## Calculated outward shift of the neighbours and maximum atomic spin moment for point defects in crystals that contain magnesium

Here are 8 point defects in crystals that contain magnesium. The outward shift of the neighbours and maximum atomic spin moment in each row come from PBEsol calculations run in the unnamed plane-wave code.

| crystal | crystal structure | defect | mean outward shift of neighbours (Å) | max. spin moment of an atom (μB) |
|---|---|---|---|---|
| Mg3MnZn2O6 | P3m1 | Mg-on-Zn antisite (site 2 of 2), cell of 36 atoms | 0.0 | 3.8 |
| Mg3MnO4 | C2/m | Mg-on-Mn antisite, cell of 32 atoms | 0.0 | 4.0 |
| MgNiO3 | R-3 | Ni vacancy, cell of 39 atoms | 0.2 | 0.5 |
| Mg4Si2GeSnN8 | P1 | Mg-on-Si antisite (site 2 of 2), cell of 32 atoms | 0.2 | 0.3 |
| MgHfFe2Re2 | Pm | Fe vacancy (site 1 of 3), cell of 35 atoms | 0.0 | 1.2 |
| MgZnO2 | P3m1 | Mg vacancy, +2% biaxial strain in the (0001) plane, cell of 35 atoms | 0.3 | 0.2 |
| Mg2ZnCdO4 | Pm | Mg vacancy (site 2 of 2), +0.8% biaxial strain in the (001) plane, cell of 31 atoms | 0.4 | 0.3 |
| Mg6NiO8 | Fm-3m | O vacancy (6-fold site), cell of 59 atoms | 0.1 | 0.4 |

- If we group by whether the crystals contain zinc, the 3 that do average 0.2 Å in outward shift of the neighbours, and the others 0.1 Å.
- Crystals with a larger maximum atomic spin moment mostly have a smaller outward shift of the neighbours.
- Compare the Ni vacancy in MgNiO3 and the O vacancy in Mg6NiO8. The maximum atomic spin moment of the Ni vacancy in MgNiO3 is larger, 0.5 μB against 0.4 μB, but its outward shift of the neighbours is larger: 0.2 Å against 0.1 Å.